For 18 crystals of space group Pm that contain selenium, the formation energy and Poisson's ratio given below were obtained from MACE-MPA-0+D3(BJ) calculations performed with MACE 0.3.16. Only the mean atomic mass is taken directly from the formula rather than from the calculations.

```
crystal,formation energy (eV/atom),Poisson's ratio,mean atomic mass (u)
Bi2Sb6Te6Se5S,-0.254,0.299,117.1
Bi4Sb4Te5SeS6,-0.331,0.292,111.6
GaIn7Te4Se4,-0.375,0.281,106.2
Hf2Se3S,-1.463,0.200,104.3
Bi4Sb4TeSe5S6,-0.377,0.298,101.9
HfPtSe2S2,-0.884,0.300,99.3
W3MoTe2Se2S4,-0.637,0.239,99.1
W3MoTeSe3S4,-0.702,0.243,95.0
Na2Sb2Te3Se,-0.519,0.275,93.9
Sc3SbTe4Se2,-1.073,0.191,92.5
GaIn3Se4,-0.516,0.266,91.3
Na2Sb2TeSe3,-0.632,0.274,81.8
Al5Ga2InTe3Se5,-0.489,0.259,72.9
W2Mo2SeS7,-0.928,0.237,71.9
AlGa3In4Se4S4,-0.612,0.232,71.2
GeSnSe2S2,-0.346,0.281,68.9
Al6Ga2Te3Se5,-0.505,0.257,67.4
AlInSeS,-0.637,0.263,63.2
```

- The highest Poisson's ratio in the table is that of HfPtSe2S2, at 0.300, whereas Sc3SbTe4Se2, at 0.191, has the lowest.
- The Poisson's ratio tends to be higher where the formation energy is higher, although the trend is not strict.
- One departure from the trend involves Al5Ga2InTe3Se5 and HfPtSe2S2: Al5Ga2InTe3Se5 has the higher formation energy of the two (-0.489 eV/atom versus -0.884 eV/atom) but the lower Poisson's ratio (0.259 versus 0.300).
- For the 3 crystals that contain bismuth, the mean Poisson's ratio amounts to 0.296. The remaining crystals average 0.253.